The following values of the ionisation energy, electron affinity and minimum direct gap refer to 20 films with (11-20) faces and were obtained from PBEsol+D3(BJ) calculations performed with GPAW 26.7.0. The structural parameters on which these values rest were obtained in an earlier relaxation with PBEsol.

```
crystal           crystal structure                     film  ionisation energy (eV)  electron affinity (eV)  minimum direct gap (eV)
MgZn2SeS2(11-20)               P3m1                    3.9 Å                    6.19                     3.2                     3.01
MgCdTeS(11-20)                 P3m1                    4.3 Å                    6.15                     3.4                     2.88
Mg4AlSb(11-20)                 R-3m                    4.7 Å                    3.76                     3.4                     0.59
ZnS(11-20)                 wurtzite                    5.7 Å                    6.23                     3.4                     2.79
Ga3As2N(11-20)                 P3m1                    3.7 Å                    5.57                     3.5                     2.19
In2SbP(11-20)                   R3m                    4.4 Å                    5.01                     3.5                     1.70
In2PN(11-20)                   P3m1                    3.8 Å                    5.28                     3.5                     1.88
Ge3Sn(11-20)                   P3m1          8.3 Å, H-capped                    4.62                     3.5                     1.25
GaInP2(11-20)                   R3m                    4.0 Å                    5.54                     3.7                     2.00
Ga2SbAs(11-20)                    –   8 Å, As at the surface                    4.66                     3.9                     1.01
Al2PN(11-20)                    R3m                    6.9 Å                    5.28                     4.0                     1.34
In2TeC(11-20)                   R3m                    7.9 Å                    4.76                     4.1                     0.77
In4AsP3(11-20)                    –  10 Å, As at the surface                    5.05                     4.1                     1.05
AgBiPI(11-20)                   R3m                    8.1 Å                    4.92                     4.2                     1.04
AlGaSbAs(11-20)                 R3m                   12.6 Å                    4.84                     4.2                     0.65
Ga2PN(11-20)                   P3m1                    7.0 Å                    5.35                     4.2                     1.12
MgSiAs2(11-20)                 P3m1                   10.1 Å                    4.71                     4.3                     0.42
Ga2AsN(11-20)                  P3m1                    5.4 Å                    5.05                     4.5                     0.99
TlAgSe2(11-20)                  R3m                    4.3 Å                    5.54                     4.5                     1.03
Al2GaAsP2(11-20)               P3m1                    5.9 Å                    5.38                     5.1                     0.39
```

The minimum direct gap and the electron affinity tend to move in opposite directions: where the minimum direct gap is larger, the electron affinity is mostly smaller. Al2PN(11-20) and Mg4AlSb(11-20) illustrate that the relation is not strict: Al2PN(11-20) has the larger minimum direct gap of the two (1.34 eV against 0.59 eV), yet the larger electron affinity (4.0 eV against 3.4 eV). For the subset of 3 crystals that contain sulfur, the average minimum direct gap amounts to 2.89 eV, whereas the other crystals give an average of 1.14 eV.